**Crystals that contain silicon: minimum optical phonon frequency and volume per atom**

Here 7 crystals that contain silicon are set side by side by their minimum optical phonon frequency and volume per atom. Every value was computed with PET-MAD-S 1.6 using UPET 0.3.1.

```
crystal,min. optical phonon at Γ (cm⁻¹),volume per atom (Å³)
SiGe2Sn3 (Cm),53,28.28
SiGe (Pmna),81,21.42
ZrTaSiGe (Pmm2),37,17.47
V3Si (Pm-3n),173,12.82
SiO2 (P3_121),126,12.65
ZnSiN2 (Ima2),-230,11.71
WSiO4 (Cmmm),159,9.30
```

The minimum optical phonon frequency and the volume per atom show no clear connection in this table. The largest volume per atom in the table belongs to SiGe2Sn3, at 28.28 Å³, while WSiO4 sits at the other end with 9.30 Å³. Among the 3 entries that contain germanium, the mean volume per atom is 22.39 Å³, while for the others it is 11.62 Å³. Wherever the phonon frequencies in the table drop below zero, the negative value marks an imaginary frequency, so the structure in this form is not a stable one.